# Values of surface energy and mean nearest-neighbour distance obtained for films that contain nitrogen

The following table contains the surface energy and mean nearest-neighbour distance of 8 films that contain nitrogen. These values were obtained by calculation with PET-MAD-S 1.6, run in UPET 0.3.1.

```
crystal	crystal structure	film	surface energy (J/m²)	mean nearest-neighbour distance (Å)
InBSbN(11-20)	R3m	9.0 Å	0.6	1.840
GaInAsN(11-20)	P3m1	5.7 Å	0.7	2.068
WN(10-10)	wurtzite	10.0 Å	0.7	1.987
TiN(001)	rock salt	16.8 Å	1.3	2.084
HfN(001)	rock salt	11.3 Å	1.4	2.213
ScN(001)	rock salt	9.0 Å	1.5	2.185
Sc3In2N5(100)	C2/m	18.4 Å	2.6	2.196
ZrTaNb2N4(11-20)	P3m1	7.5 Å	2.6	2.126
```

On the whole, where the mean nearest-neighbour distance was larger, the surface energy was higher too. This tendency did not hold for HfN(001) and ZrTaNb2N4(11-20). Although HfN(001) had the larger mean nearest-neighbour distance (2.213 Å against 2.126 Å), its surface energy of 1.4 J/m² was lower than the 2.6 J/m² of ZrTaNb2N4(11-20).

The mean nearest-neighbour distance ranged from 1.840 Å for InBSbN(11-20) to 2.213 Å for HfN(001). The crystals ScN(001) and Sc3In2N5(100) had nearly the same mean nearest-neighbour distance (2.185 Å and 2.196 Å) but clearly different values of surface energy (1.5 J/m² and 2.6 J/m²).